The table holds calculated band gap, electron affinity and ionisation energy of 13 films with (110) faces. Method: MS2. Program: GPAW. These calculations start from structures relaxed with another method, PBEsol.

| crystal | crystal structure | film | band gap (eV) | electron affinity (eV) | ionisation energy (eV) |
|---|---|---|---|---|---|
| Cs2SiF6(110) | Fm-3m | 12.5 Å | 7.06 | 0.951 | 8.02 |
| CsLi2Cl3(110) | Cmcm | 7.3 Å | 6.07 | 1.097 | 7.16 |
| CsCl(110) | rock salt | 7.3 Å | 4.55 | 0.982 | 5.53 |
| GeS2(110) | I-42d | 9.8 Å | 2.36 | 4.521 | 6.88 |
| GaP(110) | zinc blende | 3.8 Å | 2.09 | 3.734 | 5.83 |
| ZnSe(110) | zinc blende | 17.9 Å | 1.99 | 3.832 | 5.82 |
| LiAgCl2(110) | P4/mmm | 10.7 Å | 1.78 | 3.324 | 5.10 |
| GaN(110) | – | 11 Å, Ga at the surface | 1.74 | 4.165 | 5.91 |
| GaAs(110) | zinc blende | 22.0 Å | 0.99 | 4.103 | 5.09 |
| InAs(110) | zinc blende | 12.9 Å | 0.80 | 4.207 | 5.01 |
| GeSn(110) | zinc blende | 10.8 Å, H-capped | 0.76 | 3.846 | 4.61 |
| GaCuSe2(110) | I-42d | 5.9 Å | 0.67 | 4.708 | 5.38 |
| InN(110) | – | 11 Å, In at the surface | 0.48 | 4.821 | 5.30 |

Cs2SiF6(110) has the largest band gap in the table, 7.06 eV. The smallest band gap belongs to InN(110), with 0.48 eV. Where the band gap is larger, the electron affinity is mostly smaller.

GeS2(110) does not follow this. Its band gap is larger than that of GeSn(110), 2.36 eV against 0.76 eV. Yet its electron affinity is larger: 4.521 eV against 3.846 eV. Split the table by whether the crystals contain caesium. The 3 that do have a mean band gap of 5.89 eV. The others have a mean of 1.37 eV.